Formation energy, density of states near the Fermi level and density of crystals that contain ruthenium

This table contains calculated values of formation energy, density of states near the Fermi level and density for 11 crystals that contain ruthenium. All calculations were done in VASP using PBE.

| crystal | structure | formation energy (eV/atom) | DOS within 0.2 eV of the Fermi level (states/eV per atom) | density (g/cm³) |
|---|---|---|---|---|
| Sr2NbRuO6 | P4/mmm | -2.4137 | 0.2 | 5.957 |
| HfRuPb2O6 | Fm-3m | -1.7829 | 0.3 | 9.860 |
| AlRuBi2O6 | R3 | -1.4642 | 0.5 | 8.867 |
| La2VRuO6 | P4/mmm | -2.4544 | 0.5 | 7.110 |
| Al4CuRu | I422 | -0.3199 | 0.5 | 4.875 |
| Nb3Al3Ru2 | Pmm2 | -0.3378 | 0.6 | 7.385 |
| NiRuSi3 | I4mm | -0.2480 | 0.6 | 6.393 |
| Co2Cu4PtRu | P4mm | 0.0760 | 0.8 | 11.127 |
| CoRu5Mo2 | Amm2 | -0.0515 | 0.9 | 11.358 |
| TaRuW | P3m1 | 0.1487 | 1.0 | 15.880 |
| Fe2Ru | Fmmm | 0.1752 | 1.1 | 9.261 |

The highest density of states near the Fermi level in the table is that of Fe2Ru, 1.1 states/eV per atom, and the lowest is that of Sr2NbRuO6, 0.2 states/eV per atom. The density of states near the Fermi level and the formation energy tend to increase together: crystals with a higher density of states near the Fermi level mostly have a higher formation energy. This does not hold for La2VRuO6 and HfRuPb2O6: La2VRuO6 has the higher density of states near the Fermi level of the two, 0.5 states/eV per atom compared with 0.3 states/eV per atom, while its formation energy of -2.4544 eV/atom is lower than the -1.7829 eV/atom of HfRuPb2O6. Averaged over the 4 crystals that contain oxygen, the density of states near the Fermi level is 0.4 states/eV per atom, compared with 0.8 states/eV per atom for the remaining crystals. Whether all of these crystals can actually be made is not shown by such calculations. Several exist only on paper.